# Point defects in crystals that contain phosphorus: distance to the site's neighbours and density of states near the Fermi level

Each of the 14 point defects in crystals that contain phosphorus below appears with its distance to the site's neighbours and density of states near the Fermi level. The values come from calculations with PBEsol in Quantum ESPRESSO.

```
crystal     crystal structure                      defect  mean distance to neighbours (Å)  DOS within 0.4 eV of the Fermi level (states/eV per atom)
Al4PN3                   P3m1                     16.7% C                            1.941                                                      0.103
GaIn2BiP2                P3m1  Ge-doped, cell of 24 atoms                            2.485                                                      0.109
Ga6PN5                   P3m1                       20% O                            2.037                                                      0.139
Al2InPN2                 P3m1  Ge-doped, cell of 24 atoms                            2.330                                                      0.165
CdGeP2                    R3m  Al-doped, cell of 28 atoms                            2.433                                                      0.248
Nb3AsP2                    Cm                       25% C                            2.385                                                      0.314
TaWMo2P4                 Pmm2                     6.25% B                            2.379                                                      0.360
MgPd5P                 P4/mmm  Cu-doped, cell of 28 atoms                            2.745                                                      0.397
LiFeP                  P4/nmm  Cl-doped, cell of 24 atoms                            2.147                                                      0.419
Sc3Ir2RuP3               Amm2                    8.33% As                            2.602                                                      0.463
ZrNiP2                 P4/nmm  Sb-doped, cell of 32 atoms                            2.740                                                      0.492
LaRu2P2                I4/mmm  Co-doped, cell of 25 atoms                            2.254                                                      0.521
Ti6P5C                   P2/m                       10% O                            2.273                                                      0.568
LaCo2P2                I4/mmm                      25% Cl                            2.360                                                      0.822
```

- At the top of the range in density of states near the Fermi level stands LaCo2P2 with 25% Cl with 0.822 states/eV per atom. At the bottom stands Al4PN3 with 16.7% C with 0.103 states/eV per atom.
- In this set, the density of states near the Fermi level does not follow the distance to the site's neighbours in any recognizable way.
- With almost equal distance to the site's neighbours (2.385 Å for Nb3AsP2 with 25% C, 2.360 Å for LaCo2P2 with 25% Cl), the two crystals still reach quite different values of density of states near the Fermi level, 0.314 states/eV per atom and 0.822 states/eV per atom.